The table lists elastic constant C11 and electronic permittivity for 10 crystals that contain sodium, calculated at the PBEsol level with VASP.

```
crystal            structure  C11 (GPa)  electronic relative permittivity
NaTiCuN2               P-4m2      210.2                             7.684
Na2SnAs2S6               P-3       77.0                             7.229
NaAg3I4                P-43m       29.2                             4.560
Na3PS4                 I-43m       50.8                             4.375
NaPN2                  I-42d      291.8                             4.052
KNa2AsO4               I-42m      101.8                             2.618
K2NaAlF6               Fm-3m       98.2                             2.016
NaMgF3      cubic perovskite      159.2                             1.935
KNaGeF6                F-43m       72.1                             1.903
NaF                rock salt      105.9                             1.883
```

NaPN2 has the highest elastic constant C11 (291.8 GPa), NaAg3I4 the lowest (29.2 GPa). Here the elastic constant C11 does not follow the electronic permittivity in any evident way.